Volume per atom, density of states near the Fermi level and density for a set of crystals of space group Pmm2

For 10 crystals of space group Pmm2, the table gives the volume per atom, density of states near the Fermi level and density as obtained from PBE calculations carried out with VASP 6.6.1. Unlike the other columns, the mean atomic mass needs no calculation. It is fixed by the formula alone.

| crystal | volume per atom (Å³) | DOS within 0.2 eV of the Fermi level (states/eV per atom) | density (g/cm³) | mean atomic mass (u) |
|---|---|---|---|---|
| Ti2Mo2CN3 | 10.0 | 0.6 | 7.105 | 42.7 |
| Ni3Au3Sn2 | 16.5 | 0.6 | 12.669 | 125.6 |
| Sc2Ga2SbAsP2 | 26.4 | 0.1 | 3.835 | 61.0 |
| TaNbSi2 | 16.1 | 0.4 | 8.523 | 82.5 |
| ZrPd6Mo | 15.8 | 0.7 | 10.859 | 103.2 |
| Zr2TiVSi4 | 15.9 | 0.6 | 5.123 | 49.2 |
| Ba2TiSnSe6 | 31.2 | 0.3 | 4.868 | 91.5 |
| ZrHfTa2Si4 | 17.1 | 0.5 | 9.046 | 93.0 |
| CuAg2Bi | 19.9 | 0.4 | 10.208 | 122.1 |
| Ag5AuSn2 | 19.4 | 0.3 | 10.404 | 121.7 |

The density of states near the Fermi level and the volume per atom run roughly against each other: a higher density of states near the Fermi level usually comes with a smaller volume per atom. An exception is found in ZrHfTa2Si4 and TaNbSi2, where the crystal with the higher density of states near the Fermi level, ZrHfTa2Si4 (0.5 states/eV per atom against 0.4 states/eV per atom), has the larger volume per atom, 17.1 Å³ against 16.1 Å³. The volume per atom ranges from 10.0 Å³ for Ti2Mo2CN3 to 31.2 Å³ for Ba2TiSnSe6.